### Table of computed density, volume per atom and density of states near the Fermi level for crystals of space group Cmmm

The table below lists the density, volume per atom and density of states near the Fermi level of 7 crystals of space group Cmmm. All values were calculated with WC in GPAW.

```
crystal    density (g/cm³)  volume per atom (Å³)  DOS within 0.2 eV of the Fermi level (states/eV per atom)
LiFeH4                 2.5                   7.3                                                       0.43
TiMo                   7.7                  15.5                                                       1.17
WMoSi2Ge2              9.4                  14.2                                                       0.15
TaWSi2Ge2             10.6                  14.7                                                       0.25
AuSn                  12.3                  21.3                                                       0.44
NbW                   13.9                  16.5                                                       0.62
WMo                   14.9                  15.6                                                       0.54
```

As a rule, though with some deviations, the crystals whose density is higher are also those whose volume per atom is larger. WMo and AuSn do not follow the tendency. The density is 14.9 g/cm³ for WMo and 12.3 g/cm³ for AuSn, so higher for WMo, while the volume per atom of WMo (15.6 Å³) is smaller than that of AuSn (21.3 Å³). The relation used here is that density equals mean atomic mass over volume per atom. A mass in u divided by a volume in Å³ is converted to g/cm³ by the factor 1.6605. The values of the volume per atom span the interval between 7.3 Å³, found for LiFeH4, and 21.3 Å³, found for AuSn.